In this section I turn to 11 crystals that contain zirconium. Their density of states near the Fermi level, degree of spin polarisation near the Fermi level and maximum atomic spin moment, as listed below, come from calculations with WC that I carried out in FLEUR. Before these calculations, I relaxed the structures with a different method, PBEsol. Unlike the other columns, the mean atomic mass requires no calculation of the kind described here, since it is fixed by the formula.

```
crystal       structure  mean atomic mass (u)  DOS within 0.2 eV of the Fermi level (states/eV per atom)  degree of spin polarisation (%)  max. spin moment of an atom (μB)
Zr2FeNi3           R-3m                 69.06                                                      1.101                            30.78                             0.986
Ba2ZrRuO6         Fm-3m                 56.29                                                      0.253                            91.86                             1.216
ZrCrN2             R-3m                 42.81                                                      0.210                            88.52                             2.011
Zr2FePd3           R-3m                 92.93                                                      1.103                            35.77                             2.464
ZrCo2Sn         Heusler                 81.95                                                      0.289                            62.23                             1.056
ZrCrCN           P4/mmm                 42.31                                                      0.550                            56.86                             2.300
ZrFe2       cubic Laves                 67.64                                                      0.935                            16.39                             1.687
ZrRuPb2O6         Fm-3m                 70.27                                                      0.289                            78.48                             1.212
Sr2ZrRuO6          I4/m                 46.35                                                      0.258                            94.69                             1.227
Zr2Ti2CrN5         Immm                 40.02                                                      0.393                             3.33                             2.395
ZrTi2VN4           P2/m                 36.74                                                      0.440                             0.54                             0.759
```

Of the crystals in the table, Sr2ZrRuO6 has the highest degree of spin polarisation near the Fermi level, 94.69 %, and ZrTi2VN4 the lowest, 0.54 %. On the whole, crystals with a higher density of states near the Fermi level have a lower degree of spin polarisation near the Fermi level, although there are exceptions. A counterexample: Zr2FePd3 (density of states near the Fermi level 1.103 states/eV per atom, degree of spin polarisation near the Fermi level 35.77 %) and ZrTi2VN4 (density of states near the Fermi level 0.440 states/eV per atom, degree of spin polarisation near the Fermi level 0.54 %). The density of states near the Fermi level of Zr2FePd3 is higher, yet its degree of spin polarisation near the Fermi level is higher. I have separated the 3 crystals that contain oxygen from the rest. Their mean degree of spin polarisation near the Fermi level is 88.34 %, against 36.80 % for the others.